Listed below are 12 point defects in crystals that contain silicon with their defect formation energy and density of states near the Fermi level, all calculated in Quantum ESPRESSO with PBE.

```
crystal  crystal structure                                             defect  defect formation energy (eV)  DOS within 0.4 eV of the Fermi level (states/eV per atom)
Nb5Si3            P6_3/mcm                   H interstitial, cell of 33 atoms                        -0.712                                                      0.655
TiWSi2                Imm2                   O interstitial, cell of 33 atoms                        -0.573                                                      0.495
SiGe2Sn                R3m                Ge-on-Si antisite, cell of 28 atoms                        -0.166                                                      0.080
SrSi2             I4_1/amd                       Si vacancy, cell of 29 atoms                         0.054                                                      0.344
HfTiSi4               Amm2         Si vacancy (site 1 of 4), cell of 29 atoms                         0.715                                                      0.294
Ni3Si           Cu3Au type                   B interstitial, cell of 33 atoms                         1.066                                                      0.484
Ti2SiGe               Pmmm  Ge-on-Ti antisite (site 2 of 2), cell of 32 atoms                         1.534                                                      0.638
PdPtSi        half-Heusler                  Si interstitial, cell of 25 atoms                         1.771                                                      0.503
PtIrSi2             P2_1/m                  Ir interstitial, cell of 33 atoms                         2.335                                                      0.236
ZrTiSi2             Pmn2_1                       Ti vacancy, cell of 31 atoms                         3.155                                                      0.452
TiMoSi2             Pmn2_1                Si-on-Ti antisite, cell of 32 atoms                         3.609                                                      0.581
PdPtSi2             Pmn2_1                  Si interstitial, cell of 33 atoms                         3.812                                                      0.315
```

- The density of states near the Fermi level ranges from 0.080 states/eV per atom for the Ge-on-Si antisite in SiGe2Sn to 0.655 states/eV per atom for the H interstitial in Nb5Si3.
- The defect formation energy does not follow the density of states near the Fermi level in any clear way here.
- The density of states near the Fermi level hardly separates the O interstitial in TiWSi2 from the Si interstitial in PdPtSi (0.495 states/eV per atom against 0.503 states/eV per atom), while the defect formation energy does (-0.573 eV against 1.771 eV).

Defect energies are given for neutral defects, with atoms exchanged with the pure elements.